Computed values for crystals of space group I-42m: formation energy, band gap and effective electron mass

These are my PBEsol results from VASP for 9 crystals of space group I-42m, listing the formation energy, band gap and effective electron mass of each.

```
crystal     formation energy (eV/atom)  band gap (eV)  electron mass (mₑ)
Hf3TiO8                          -3.52           3.37               2.932
LaYSc2O6                         -3.54           3.23               0.982
TiCu2HgS4                        -0.61           0.32               0.639
KHf2SbO6                         -2.69           1.85               0.457
SrAl2SnO6                        -2.58           0.89               0.310
ScAl2BiO6                        -2.69           2.64               0.308
Zn2AlAgSe4                       -0.61           1.04               0.102
Zn2AlCuTe4                       -0.35           1.16               0.094
Ga2CdSiAs4                       -0.20           0.34               0.030
```

Crystals with a larger effective electron mass mostly have a lower formation energy, though not in every case. I'd point to TiCu2HgS4 and ScAl2BiO6 as one exception. The effective electron mass is 0.639 mₑ for TiCu2HgS4 and 0.308 mₑ for ScAl2BiO6, while the formation energy is -0.61 eV/atom for TiCu2HgS4 and -2.69 eV/atom for ScAl2BiO6, so the formation energy of TiCu2HgS4 is higher despite its larger effective electron mass. Measured band gaps are usually larger than those from PBEsol.